## Calculated volume per atom, band gap and density of crystals with the half-Heusler structure that contain tin

For 17 crystals with the half-Heusler structure that contain tin, the table gives the volume per atom, band gap and density as calculated with r2SCAN in GPAW.

| crystal | volume per atom (Å³) | band gap (eV) | density (g/cm³) |
|---|---|---|---|
| TiNiSn | 17.15 | 0.54 | 7.3 |
| NbCoSn | 17.38 | 1.17 | 8.6 |
| HfNiSn | 18.71 | 0.51 | 10.5 |
| ZrNiSn | 19.03 | 0.62 | 7.8 |
| TiPdSn | 19.59 | 0.55 | 7.7 |
| MgCuSn | 19.68 | 0.00 | 5.8 |
| TiPtSn | 19.76 | 0.97 | 10.1 |
| ScCuSn | 19.87 | 0.00 | 6.3 |
| HfPdSn | 21.09 | 0.48 | 10.6 |
| ZrPdSn | 21.41 | 0.57 | 8.2 |
| LiMgSn | 21.76 | 0.00 | 3.8 |
| LiAlSn | 22.02 | 0.36 | 3.8 |
| MgAuSn | 22.29 | 0.00 | 8.4 |
| ScAuSn | 22.56 | 0.23 | 8.8 |
| ScAgSn | 22.68 | 0.00 | 6.6 |
| LiInSn | 25.29 | 0.00 | 5.3 |
| InAgSn | 26.05 | 0.00 | 7.3 |

Crystals with a larger band gap tend to have a smaller volume per atom, though not without exception. Compare LiAlSn and MgCuSn: the first has the larger band gap, 0.36 eV against 0.00 eV, but its volume per atom is larger, 22.02 Å³ against 19.68 Å³.

For TiNiSn 0.54 eV, TiPdSn 0.55 eV, TiPtSn 0.97 eV, the band gap increases each time the changing element is replaced by the one below it in the group. A mean band gap of 0.00 eV is found for the 3 crystals that contain magnesium, compared with 0.43 eV for the rest.